**A table of maximum shift of a host atom and outward shift of the neighbours for iron vacancies**

The values in the table below are the maximum shift of a host atom and outward shift of the neighbours of 8 iron vacancies, calculated with SevenNet-l3i5 using SevenNet.

```
crystal    crystal structure                                                defect  max. shift of a host atom (Å)  mean outward shift of neighbours (Å)
GeFe2O4               spinel                          Fe vacancy, cell of 27 atoms                           0.16                                  0.11
NaFe4Sb12               Im-3                          Fe vacancy, cell of 33 atoms                           0.18                                  0.06
FePd                    R-3m                          Fe vacancy, cell of 31 atoms                           0.14                                  0.03
Fe3Ge             Cu3Au type                          Fe vacancy, cell of 31 atoms                           0.05                                 -0.01
FeNi                  P4/mmm                          Fe vacancy, cell of 31 atoms                           0.04                                 -0.02
Fe2Ni3Pt3              P-4m2  Fe vacancy (next to 4 Ni and 8 Pt), cell of 31 atoms                           0.08                                 -0.03
HfFe2            cubic Laves                          Fe vacancy, cell of 23 atoms                           0.03                                 -0.03
FeCo3             Cu3Au type                          Fe vacancy, cell of 31 atoms                           0.05                                 -0.05
```

Of all the crystals in the table, the Fe vacancy in NaFe4Sb12 has the largest maximum shift of a host atom, at 0.18 Å, while the Fe vacancy in HfFe2 has the smallest, at 0.03 Å. The maximum shift of a host atom and the outward shift of the neighbours broadly go together here, so that a larger maximum shift of a host atom usually comes with a larger outward shift of the neighbours. The Fe vacancy in Fe2Ni3Pt3 and the Fe vacancy in Fe3Ge go against the trend. With a maximum shift of a host atom of 0.08 Å, the Fe vacancy in Fe2Ni3Pt3 lies above the Fe vacancy in Fe3Ge at 0.05 Å, while its outward shift of the neighbours is smaller, at -0.03 Å against -0.01 Å.